## Results for crystals that contain zirconium: shortest interatomic distance, volume per atom and density

Calculations with PBEsol, carried out in the unnamed code, provide the shortest interatomic distance, volume per atom and density of the 9 crystals that contain zirconium listed below. Unlike the other columns, the mean atomic mass derives from the chemical formula alone.

\begin{tabular}{lrrrr}
\hline
crystal & shortest distance (Å) & volume per atom (Å³) & mean atomic mass (u) & density (g/cm³) \\
\hline
ZrSiO4 (I4\_1/amd) & 1.630 & 10.90 & 30.55 & 4.7 \\
ZrO2 (P4\_2/nmc) & 2.074 & 11.09 & 41.07 & 6.2 \\
ZrO2 (anatase) & 2.065 & 14.19 & 41.07 & 4.8 \\
SrZrO3 (cubic perovskite) & 2.065 & 14.09 & 45.37 & 5.3 \\
Zr2BS (P6\_3/mmc) & 2.393 & 15.99 & 56.33 & 5.8 \\
ZrV2 (P6\_3/mmc) & 2.540 & 15.91 & 64.37 & 6.7 \\
Zr2N (P4\_2/mnm) & 2.248 & 15.72 & 65.48 & 6.9 \\
ZrSe2 (fluorite) & 2.818 & 22.97 & 83.06 & 6.0 \\
ZrIr (CsCl type) & 2.831 & 17.47 & 141.72 & 13.5 \\
\hline
\end{tabular}

The data indicate that shortest interatomic distance and volume per atom tend to increase together. A larger shortest interatomic distance is mostly accompanied by a larger volume per atom. This does not hold for ZrO2 (P4_2/nmc) and ZrO2 (anatase). The shortest interatomic distance is 2.074 Å for ZrO2 (P4_2/nmc) and 2.065 Å for ZrO2 (anatase), whereas the volume per atom is 11.09 Å³ for ZrO2 (P4_2/nmc) and 14.19 Å³ for ZrO2 (anatase), so that the volume per atom of ZrO2 (P4_2/nmc) is smaller.